Calculations with PBE in VASP 6.6.1 gave the density and mean nearest-neighbour distance of 15 crystals of four elements, which are collected in the table. The mean atomic mass in the table is not a result of the calculations. It follows directly from the chemical formula. Densities from PBE are usually slightly low, because the volumes come out slightly larger than measured.

\begin{tabular}{lrrrr}
\hline
crystal & structure & mean atomic mass (u) & density (g/cm³) & mean nearest-neighbour distance (Å) \\
\hline
ZrHf2SnS8 & C2/m & 68.62 & 4.8 & 2.57 \\
Fe4Co2AgAu & Pmmm & 80.76 & 10.1 & 2.48 \\
HfNbPb2O6 & Pmm2 & 78.18 & 9.2 & 2.15 \\
Sc2GaInSe6 & R3 & 74.83 & 5.0 & 2.66 \\
Zr2HfTiN4 & Cm & 58.10 & 8.4 & 2.23 \\
TaNbV3Mn & R3m & 80.27 & 9.1 & 2.61 \\
Ba3SrNb2O9 & P6\_3/mmc & 55.29 & 5.4 & 2.17 \\
AlGa3AsN3 & P3m1 & 44.14 & 5.2 & 2.01 \\
K2Au2GeSe4 & Fddd & 95.63 & 5.3 & 2.66 \\
La2CuSnO6 & R-3 & 55.61 & 6.9 & 2.14 \\
Li3PSeS3 & Amm2 & 28.37 & 2.3 & 2.24 \\
CdCu2SnO4 & P-3m1 & 52.78 & 5.8 & 1.93 \\
CoNiSiGe & P2\_1/m & 54.59 & 7.1 & 2.30 \\
CsZr2BiO6 & P4/mmm & 62.03 & 7.0 & 2.25 \\
La2TiS2N2 & P-6m2 & 59.69 & 5.2 & 2.43 \\
\hline
\end{tabular}

A higher mean atomic mass mostly goes together with a larger mean nearest-neighbour distance in this table. HfNbPb2O6 and CoNiSiGe do not follow the tendency. The mean atomic mass is 78.18 u for HfNbPb2O6 and 54.59 u for CoNiSiGe, so higher for HfNbPb2O6, while the mean nearest-neighbour distance of HfNbPb2O6 (2.15 Å) is smaller than that of CoNiSiGe (2.30 Å).